## Computed formation energy and effective electron mass for a set of crystals of three elements

Using GPAW 26.7.0, we computed the formation energy and effective electron mass of 10 crystals of three elements at the r2SCAN level. The results are listed in the table. The mean atomic mass is determined by the composition and is therefore not an outcome of the calculations.

| crystal | structure | formation energy (eV/atom) | mean atomic mass (u) | electron mass (mₑ) |
|---|---|---|---|---|
| TlPbI3 | cubic perovskite | −0.7549 | 158 | 0.2 |
| MgHgS2 | R3m | −0.9543 | 72 | 0.1 |
| Ga2GeS | I-42d | −0.3905 | 61 | 0.1 |
| SnSiO4 | P321 | −2.1393 | 35 | 0.5 |
| MgZn2O3 | Imm2 | −2.0287 | 34 | 0.3 |
| Mg2Ge3O8 | C2/m | −2.1957 | 30 | 0.3 |
| SiGeO4 | Fmmm | −2.2324 | 27 | 0.5 |
| Ti5SiN8 | F-43m | −1.4644 | 27 | 0.3 |
| ScAlO3 | cubic perovskite | −3.1193 | 24 | 0.6 |
| ScB3N4 | Cm | −1.0527 | 17 | 1.1 |

In general, the mean atomic mass decreases as the effective electron mass increases, so that a larger effective electron mass mostly goes with a lower mean atomic mass. For SnSiO4 and Ti5SiN8 the trend is reversed: SnSiO4 has the larger effective electron mass of the two (0.5 mₑ against 0.3 mₑ), while its mean atomic mass is higher (35 u against 27 u).